**Calculated band gap, lattice parameter c and volume per atom of crystals of space group I4mm that contain oxygen**

Below are 11 crystals of space group I4mm that contain oxygen with their band gap, lattice parameter c and volume per atom. The values come from LDA calculations run in the unnamed code. The mean atomic mass comes from the formula alone, not from the calculations.

```
crystal    band gap (eV)  c (Å)  mean atomic mass (u)  volume per atom (Å³)
BaCaHf2O6          3.643   8.29                    63                  13.7
BaHf2PbO6          3.424   8.27                    80                  13.9
WSnO5              2.240   9.24                    55                  18.2
K2TaNbO6           1.816   7.92                    45                  12.4
YBiTeO2            0.914  12.33                    91                  18.6
InBiSO2            0.187  11.70                    78                  15.9
InBiTeO2           0.000  12.57                    97                  18.2
SrGdCuO4           0.000  11.98                    53                  11.8
SrEuCuO4           0.000  11.95                    52                  11.9
InBiSeO2           0.000  12.03                    87                  16.8
SrLaCuO4           0.000  12.18                    51                  12.5
```

In most pairs of crystals, the one with the larger band gap has the smaller lattice parameter c. Not every crystal fits. YBiTeO2 has the larger band gap (0.914 eV, against 0.000 eV for SrEuCuO4) but the larger lattice parameter c (12.33 Å, against 11.95 Å). Splitting the table helps here. The 4 crystals that contain bismuth have a mean lattice parameter c of 12.16 Å, the others one of 9.98 Å. In the series InBiSO2 11.70 Å, InBiSeO2 12.03 Å, InBiTeO2 12.57 Å, only one element changes, moving down its group, and the lattice parameter c increases every time.